# Calculated band gap and effective hole mass of crystals that contain yttrium

Here are 7 crystals that contain yttrium, each with its band gap and effective hole mass as calculated using rMGGAC in VASP. Each structure had first been relaxed with r2SCAN, a separate method from that used for the calculations themselves.

| crystal | structure | band gap (eV) | hole mass (mₑ) |
|---|---|---|---|
| YAgS2 | P3m1 | 2.736 | 1.083 |
| Li2YSbTe3Se | Pm | 1.322 | 0.345 |
| Li2YSbTe4 | P2/m | 1.471 | 0.253 |
| Li2YSbSe4 | P2/m | 1.777 | 0.327 |
| YAgSe2 | P3m1 | 2.398 | 0.835 |
| Li2YSbTeSe3 | Pm | 1.585 | 0.361 |
| Li2YSbTe2Se2 | P2/m | 1.227 | 0.293 |

YAgS2 has the largest effective hole mass in the table, 1.083 mₑ, and Li2YSbTe4 the smallest effective hole mass, 0.253 mₑ. A larger band gap tends to go with a larger effective hole mass in this table.

The comparison of Li2YSbTe4 with Li2YSbTe3Se goes against the trend. With 1.471 eV to 1.322 eV, Li2YSbTe4 has the larger band gap, but with 0.253 mₑ to 0.345 mₑ, its effective hole mass is the smaller of the two. Averaged over the 4 crystals that contain tellurium, the effective hole mass is 0.313 mₑ. For the others, it is 0.748 mₑ.